For 18 films with (11-20) faces that contain tellurium, the table shows electron affinity, ionisation energy and band gap. These are results of PBEsol calculations run in the unnamed code.

| crystal | crystal structure | film | electron affinity (eV) | ionisation energy (eV) | band gap (eV) |
|---|---|---|---|---|---|
| Zn4TeSe2S(11-20) | P3m1 | 4.0 Å | 3.1 | 5.94 | 2.8 |
| ZnCdTe2(11-20) | P3m1 | 8.8 Å | 3.6 | 5.39 | 1.8 |
| MgZn2Cd2Te5(11-20) | R3m | 6.7 Å | 3.6 | 5.32 | 1.7 |
| Cd5TeSeS3(11-20) | R3m | 6.4 Å | 4.1 | 5.64 | 1.6 |
| Zn2Cd3Te3S2(11-20) | R3m | 8.5 Å | 3.9 | 5.45 | 1.5 |
| MgCd3Te4(11-20) | R3m | 11.5 Å | 3.8 | 5.38 | 1.5 |
| MgZnHgTe3(11-20) | P3m1 | 6.7 Å | 3.7 | 5.23 | 1.5 |
| Zn4HgTe2Se3(11-20) | R3m | 8.3 Å | 3.9 | 5.32 | 1.4 |
| CdHg4Te4Se(11-20) | R3m | 4.6 Å | 3.8 | 5.12 | 1.4 |
| MgTe(11-20) | NiAs type | 10.5 Å | 4.2 | 5.34 | 1.1 |
| HgZnTe2(11-20) | R3m | 6.7 Å | 4.0 | 5.07 | 1.1 |
| Cd4TeS3(11-20) | R-3m | 3.9 Å | 4.2 | 5.24 | 1.1 |
| Pb3TeSeS(11-20) | P3m1 | 8.7 Å | 3.7 | 4.76 | 1.1 |
| ZnHg4Te4Se(11-20) | R3m | 6.7 Å | 4.2 | 5.03 | 0.8 |
| GaHgSbTe(11-20) | R3m | 8.9 Å | 4.1 | 4.81 | 0.7 |
| Pb5Te2Se2S(11-20) | R3m | 6.6 Å | 4.1 | 4.58 | 0.5 |
| GaInTe2(11-20) | R-3m | 4.2 Å | 4.8 | 5.20 | 0.4 |
| Al2TeC(11-20) | R3m | 9.0 Å | 4.0 | 4.45 | 0.4 |

The band gap and the ionisation energy broadly rise together in this table. Not every pair follows the tendency. Pb3TeSeS(11-20) has a larger band gap than GaInTe2(11-20) (1.1 eV and 0.4 eV), but its ionisation energy is lower (4.76 eV and 5.20 eV).